# Formation energy and density across a set of crystals that contain silicon

For 15 crystals that contain silicon I calculated the formation energy and density with PBE, using VASP. The results are in the table. Unlike the other columns, the mean atomic mass came from the formula alone.

| crystal | structure | formation energy (eV/atom) | density (g/cm³) | mean atomic mass (u) |
|---|---|---|---|---|
| NbSi4C5 | I-4m2 | -0.06 | 3.909 | 26.5 |
| SiGe3O8 | Immm | -1.84 | 5.556 | 31.2 |
| TaNb2Si9C12 | P31m | -0.04 | 4.597 | 31.8 |
| MoSiN2 | P3m1 | -0.61 | 5.972 | 38.0 |
| Si4Ge5C3 | Cm | 0.32 | 4.344 | 42.6 |
| NiSi | rock salt | 0.01 | 5.409 | 43.4 |
| NiSi | Pnma | -0.50 | 5.896 | 43.4 |
| Si5Sn3C4 | Pm | 0.56 | 4.595 | 45.4 |
| TiMoSi2 | Pmc2_1 | -0.50 | 5.724 | 50.0 |
| Si5GeSn2 | Cmm2 | 0.11 | 3.852 | 56.3 |
| Si3Ge3Sn2C2 | Imm2 | 0.43 | 4.966 | 56.4 |
| Si3Ge5SnPb | Cm | 0.12 | 5.069 | 77.3 |
| W3Si5Ge | Fmm2 | -0.25 | 10.099 | 85.0 |
| HfTiW2Si4 | Pmm2 | -0.24 | 9.339 | 88.3 |
| Pt6SiSn2 | P-6 | -0.40 | 15.434 | 159.6 |

The formation energy ranged from -1.84 eV/atom for SiGe3O8 up to 0.56 eV/atom for Si5Sn3C4. There was a general tendency for a higher density to go with a lower formation energy. This did not hold for W3Si5Ge compared with SiGe3O8. With a higher density of 10.099 g/cm³ against 5.556 g/cm³, W3Si5Ge still had a higher formation energy, -0.25 eV/atom against -1.84 eV/atom. Averaged over the 5 crystals that contain carbon, the formation energy was 0.24 eV/atom. For the others the mean was -0.41 eV/atom.